# Crystals that contain tantalum, with calculated shear modulus and minimum optical phonon frequency

The table listed the shear modulus and minimum optical phonon frequency of 17 crystals that contain tantalum, calculated with PET-OMat-S in UPET.

```
crystal            shear modulus (GPa)  min. optical phonon at Γ (cm⁻¹)
TaV2WC4 (C2/m)                  174.53                            -98.7
Ta2PtWSi4 (Pm)                   46.29                             60.5
Ta2VO6 (P-42_1m)                 86.66                             75.0
Ta3AlRu2 (P4/mmm)                80.28                             75.8
Ta2MnSnO8 (C2/m)                 34.32                             84.5
LiScTa (P6_3/mmc)                28.63                             85.3
Ta2SiGe3 (Amm2)                  98.39                             91.7
Ta3V2CrC6 (C2/m)                175.10                             99.1
Ta3MoSi4 (Pm)                    99.06                            104.8
Ta2NbMoP4 (P3m1)                124.25                            106.7
HfTa3Si4 (Pm)                    93.28                            111.6
TaCoCuIr (Pmmm)                 108.40                            115.0
Ta5VC3N3 (Imm2)                 158.75                            117.1
TaNb2C3 (Immm)                  167.09                            118.0
Ta2NbW3C6 (Cm)                  193.99                            121.3
Ta2VW3C6 (Cm)                   195.43                            124.0
ZrTaC2 (R-3m)                   185.08                            142.6
```

The crystals with the higher minimum optical phonon frequency generally also had the higher shear modulus. The tendency did not hold for HfTa3Si4 and TaV2WC4. With a higher minimum optical phonon frequency (111.6 cm⁻¹ against -98.7 cm⁻¹), HfTa3Si4 nevertheless had the lower shear modulus of the two (93.28 GPa against 174.53 GPa). Of the crystals listed, Ta2VW3C6 had the highest shear modulus, 195.43 GPa, and LiScTa had the lowest shear modulus, 28.63 GPa. In the table of phonon frequencies, negative values stood for imaginary frequencies, which showed that the structure was not stable in this form.